# Formation energy, mean nearest-neighbour distance, density and Debye temperature of crystals of space group P2

Calculations with PET-OMat-S in UPET give the formation energy, mean nearest-neighbour distance, density and Debye temperature of the 11 crystals of space group P2 shown in the table.

| crystal | formation energy (eV/atom) | mean nearest-neighbour distance (Å) | density (g/cm³) | elastic Debye temperature (K) |
|---|---|---|---|---|
| TiNbVSi6 | −0.5068 | 2.529 | 4.8 | 676.80 |
| HfTiTa2Si8 | −0.4801 | 2.572 | 7.5 | 509.73 |
| ZrTiSi2Ge2 | −0.4837 | 2.627 | 5.7 | 488.37 |
| ZrHfTi2Si4Ge4 | −0.4635 | 2.619 | 6.5 | 460.81 |
| HfMn3Fe3SiGe5 | −0.2916 | 2.510 | 8.4 | 440.90 |
| Mg3ZnBe2Cd2S8 | −1.0199 | 2.310 | 3.2 | 349.04 |
| Al2Ga2SbAs2P | −0.3311 | 2.473 | 4.2 | 338.32 |
| CrMoSb4 | 0.1625 | 2.720 | 7.5 | 249.39 |
| ZnCdW2Se8 | −0.1672 | 2.503 | 7.0 | 192.60 |
| CrMoBi4 | 0.4278 | 2.820 | 10.2 | 163.85 |
| CdHgTeS | −0.2601 | 2.639 | 6.9 | 150.16 |

Of all entries, TiNbVSi6 has the highest Debye temperature (676.80 K) and CdHgTeS the lowest (150.16 K). As a rule, though not without exception, a crystal with a higher Debye temperature has a lower formation energy. An exception: HfTiTa2Si8 has a higher Debye temperature than Mg3ZnBe2Cd2S8 (509.73 K and 349.04 K), but the formation energy of HfTiTa2Si8, −0.4801 eV/atom, is higher than that of Mg3ZnBe2Cd2S8, −1.0199 eV/atom.